# Distance to the site's neighbours and change in volume per atom of point defects in crystals that contain tantalum

Using SevenNet with SevenNet-0, we calculated the distance to the site's neighbours and change in volume per atom of 8 point defects in crystals that contain tantalum. The table summarises these values.

| crystal | crystal structure | defect | mean distance to neighbours (Å) | change in volume (%) |
|---|---|---|---|---|
| TaNbAl6 | C2/m | 8.33% Sn | 2.9376 | 2.45 |
| Ta6NbC7 | R-3m | 4.76% Si | 2.4761 | 2.05 |
| Li2TaNbO6 | R3 | Mn-doped, cell of 40 atoms | 2.2386 | 1.64 |
| TaVC2 | P4/mmm | 12.5% W | 2.2184 | 1.10 |
| YTaSi2 | Pmc2_1 | 12.5% Hf | 2.8322 | 0.89 |
| TaRuN | P4/nmm | C-doped, cell of 24 atoms | 2.1871 | -0.01 |
| YTaO4 | C2/c | Lu-doped, cell of 24 atoms | 2.3434 | -1.30 |
| Ba2TaFeO6 | P4/mmm | 16.7% N | 1.9847 | -1.58 |

There is a general tendency for the change in volume per atom to be larger in crystals whose distance to the site's neighbours is larger. An exception appears with YTaSi2 with 12.5% Hf and Mn-doped Li2TaNbO6. The change in volume per atom of YTaSi2 with 12.5% Hf is smaller (0.89 %, against 1.64 % for Mn-doped Li2TaNbO6), even though YTaSi2 with 12.5% Hf has the larger distance to the site's neighbours (2.8322 Å, against 2.2386 Å). The change in volume per atom ranges from -1.58 % for Ba2TaFeO6 with 16.7% N up to 2.45 % for TaNbAl6 with 8.33% Sn. The mean change in volume per atom is 2.05 % among the 3 crystals that contain niobium and -0.18 % among the rest.